The table below lists the bulk modulus and volume per atom of 13 crystals of space group Pmm2, all calculated with MACE-MPA-0 in MACE.

```
crystal,bulk modulus (GPa),volume per atom (Å³)
Al8AsP7,96,20.97
Zn2Cd2GeSnO8,132,12.81
Ti2TaNbCu2Ru2,174,15.04
Co2NiRuSi8,177,13.62
FeCo7,179,11.04
MnFeCo2Ni4,182,11.32
CoNi2Cu,183,11.20
FeCoNi2,194,11.21
Fe2Ni4PdPt,200,12.48
NiRu3,297,13.19
TaPtIrW,300,15.69
NbPtIrW,311,15.66
NbW2MoC4,409,10.62
```

As far as this table goes, knowing the bulk modulus of a crystal tells one little about its volume per atom. For bulk modulus, the extremes are NbW2MoC4 at 409 GPa and Al8AsP7 at 96 GPa, the former being the highest and the latter the lowest in the set. Splitting the table, the 3 crystals that contain tungsten average 340 GPa in bulk modulus, and the rest average 181 GPa.